Table of maximum gap near the Fermi level and maximum atomic spin moment for point defects in crystals that contain zirconium

Using SIESTA, I obtained the maximum gap near the Fermi level and maximum atomic spin moment of 7 point defects in crystals that contain zirconium at the LDA level. These calculated values are listed in the table. I took the crystal structures from earlier relaxations performed with PBEsol.

<table>
<tr><th>crystal</th><th>crystal structure</th><th>defect</th><th>max. gap near the Fermi level (eV)</th><th>max. spin moment of an atom (μB)</th></tr>
<tr><td>Ba2ZrSnO6</td><td>P4/mmm</td><td>P-doped, cell of 40 atoms</td><td>0.356</td><td>0.493</td></tr>
<tr><td>Zr2NiPdSn2</td><td>R3m</td><td>Pd-on-Zr antisite (10-fold site), cell of 24 atoms</td><td>0.412</td><td>0.001</td></tr>
<tr><td>Zr3Si3N8</td><td>R3</td><td>N vacancy (next to 2 Si), cell of 27 atoms</td><td>0.773</td><td>0.176</td></tr>
<tr><td>ZrSiC2</td><td>R3m</td><td>B-doped, +3.6% biaxial strain in the (0001) plane, cell of 28 atoms</td><td>0.820</td><td>0.365</td></tr>
<tr><td>BaSrZrTiO6</td><td>P4_2/m</td><td>V-doped, cell of 40 atoms</td><td>1.462</td><td>0.777</td></tr>
<tr><td>ZrO2</td><td>P2_1/c</td><td>Nb-doped, cell of 24 atoms</td><td>3.018</td><td>0.553</td></tr>
<tr><td>ZrHf3O8</td><td>P-4m2</td><td>Hf vacancy (site 2 of 2), cell of 47 atoms</td><td>3.497</td><td>0.611</td></tr>
</table>

The maximum gap near the Fermi level ranges from 0.356 eV for P-doped Ba2ZrSnO6 to 3.497 eV for the Hf vacancy in ZrHf3O8. The maximum gap near the Fermi level and the maximum atomic spin moment broadly go together in this table. A larger maximum gap near the Fermi level usually comes with a larger maximum atomic spin moment. This does not hold for the N vacancy in Zr3Si3N8 and P-doped Ba2ZrSnO6. Although the N vacancy in Zr3Si3N8 has the larger maximum gap near the Fermi level (0.773 eV against 0.356 eV), its maximum atomic spin moment (0.176 μB) is smaller than that of P-doped Ba2ZrSnO6 (0.493 μB). Of the crystals in the table, 4 contain oxygen. Their maximum gap near the Fermi level averages 2.083 eV, against 0.668 eV for all others.